Table 1 lists the density and volume per atom of 8 crystals of space group P6mm, calculated at the PBE level with VASP.

```
crystal  density (g/cm³)  volume per atom (Å³)
Ta3B2N             11.03                 14.51
SnSe2               5.83                 26.27
GaSnP               5.68                 21.37
Ti5C                3.88                 17.93
Si6As               3.28                 17.59
Y3NbN4              3.20                 26.95
Cs4ErTe             3.02                 75.66
K2H5                0.68                 29.16
```

At 75.66 Å³, the volume per atom of Cs4ErTe is the largest in the table. That of Ta3B2N, 14.51 Å³, is the smallest. With few exceptions, the volume per atom is smaller where the density is higher. One departure from this trend involves SnSe2 and Si6As: although the density of SnSe2 is higher (5.83 g/cm³ versus 3.28 g/cm³), its volume per atom, 26.27 Å³, is larger than that of Si6As, 17.59 Å³. In the comparison between SnSe2 and Si6As, the larger volume per atom of SnSe2 is more than offset by its heavier atoms: 92.2 u on average against 34.8 u. Density being mean atomic mass divided by volume per atom, SnSe2 is the denser crystal.